Below are effective electron mass, density and minimum direct gap for 16 crystals of space group P4/mmm. All values come from r2SCAN calculations run in the unnamed code.

| crystal | electron mass (mₑ) | density (g/cm³) | minimum direct gap (eV) |
|---|---|---|---|
| NaCa2Ta3O10 | 0.43 | 5.92 | 3.07 |
| KScSn2O6 | 0.38 | 5.45 | 2.80 |
| Ag2ClF | 0.35 | 6.21 | 2.75 |
| Sr2ZrHfO6 | 0.52 | 6.36 | 4.31 |
| CaZr2PbO6 | 0.70 | 6.18 | 3.38 |
| Ba4Zr3TiO12 | 0.78 | 6.14 | 2.43 |
| Ba3HfSn2O9 | 0.28 | 7.54 | 2.51 |
| ZrTiO4 | 1.94 | 5.56 | 1.84 |
| Pb4Te2SeS | 0.18 | 7.82 | 0.31 |
| KLaSn2O6 | 0.24 | 6.35 | 2.86 |
| K2PdCl4 | 1.08 | 2.65 | 1.81 |
| HfPbSO2 | 0.19 | 8.57 | 1.84 |
| Ba3ZrTi2O9 | 0.71 | 6.10 | 2.33 |
| HfTi2Pb3O9 | 0.78 | 8.94 | 1.95 |
| HfAl2PbO6 | 0.55 | 8.78 | 3.51 |
| Ba2SrHf3O9 | 0.49 | 8.02 | 4.41 |

The minimum direct gap ranges from 0.31 eV for Pb4Te2SeS to 4.41 eV for Ba2SrHf3O9. The table shows no clear relation between density and minimum direct gap. The mean minimum direct gap is 2.86 eV among the 13 crystals that contain oxygen and 1.62 eV among the others.